# Calculated effective hole mass, effective electron mass and band gap of crystals that contain zinc

The values below are effective hole mass, effective electron mass and band gap of 7 crystals that contain zinc, computed with PBEsol as implemented in SIESTA. The crystal structures were relaxed beforehand with a different method, PBE. Some of these crystals exist only on paper, and calculations of this kind do not establish whether all of them can be made.

\begin{tabular}{lrrr}
\hline
crystal & hole mass (mₑ) & electron mass (mₑ) & band gap (eV) \\
\hline
TiZnNiO4 (Imma) & 1.39 & 1.021 & 0.540 \\
Mg2ZnGeO4 (Amm2) & 2.18 & 0.770 & 1.260 \\
MgZn3Si4N8 (R-3m) & 0.74 & 0.415 & 2.323 \\
ZnCdSn2O4 (Cm) & 0.93 & 0.301 & 0.964 \\
Zn2In2CdO6 (R3m) & 1.56 & 0.104 & 0.442 \\
Zn5CdO6 (Pmm2) & 0.27 & 0.089 & 0.439 \\
Zn4Cd4TeSe3S4 (Pm) & 0.24 & 0.088 & 0.459 \\
\hline
\end{tabular}

The effective hole mass ranges from 0.24 mₑ for Zn4Cd4TeSe3S4 to 2.18 mₑ for Mg2ZnGeO4. Where the effective hole mass is larger, the effective electron mass is usually larger too. Zn2In2CdO6 has a larger effective hole mass than MgZn3Si4N8 (1.56 mₑ against 0.74 mₑ), yet its effective electron mass is smaller: 0.104 mₑ against 0.415 mₑ. For the 4 crystals that contain cadmium, the mean effective hole mass comes to 0.75 mₑ. The remaining crystals average 1.44 mₑ.